Work function and mean nearest-neighbour distance across films with (110) faces

The table below has 8 films with (110) faces in it. The columns are work function and mean nearest-neighbour distance. None of it is measured. It all comes from PBEsol runs in Quantum ESPRESSO.

<table>
<tr><th>crystal</th><th>crystal structure</th><th>film</th><th>work function (eV)</th><th>mean nearest-neighbour distance (Å)</th></tr>
<tr><td>ZnCdO2(110)</td><td>P4/mmm</td><td>4.5 Å</td><td>4.77</td><td>2.139</td></tr>
<tr><td>SrLi4N2(110)</td><td>I4_1/amd</td><td>5.3 Å</td><td>2.26</td><td>1.969</td></tr>
<tr><td>RuGe(110)</td><td>CsCl type</td><td>10.6 Å</td><td>4.93</td><td>2.544</td></tr>
<tr><td>Au(110)</td><td>bcc</td><td>9.2 Å</td><td>5.26</td><td>2.805</td></tr>
<tr><td>TiFe2Si(110)</td><td>Heusler</td><td>9.9 Å</td><td>4.52</td><td>2.393</td></tr>
<tr><td>TaNbRu2(110)</td><td>P4/mmm</td><td>4.3 Å</td><td>4.45</td><td>2.596</td></tr>
<tr><td>AuW(110)</td><td>CsCl type</td><td>18.1 Å</td><td>5.15</td><td>2.742</td></tr>
<tr><td>HfTiNbC3(110)</td><td>I4mm</td><td>6.7 Å</td><td>3.83</td><td>2.151</td></tr>
</table>

Put the mean nearest-neighbour distance next to the work function. Mostly, when one goes up, so does the other. The trend isn't perfect. Compare TaNbRu2(110) with ZnCdO2(110). Mean nearest-neighbour distance: 2.596 Å and 2.139 Å. Work function: 4.45 eV and 4.77 eV. So TaNbRu2(110) has the larger mean nearest-neighbour distance, but its work function is smaller.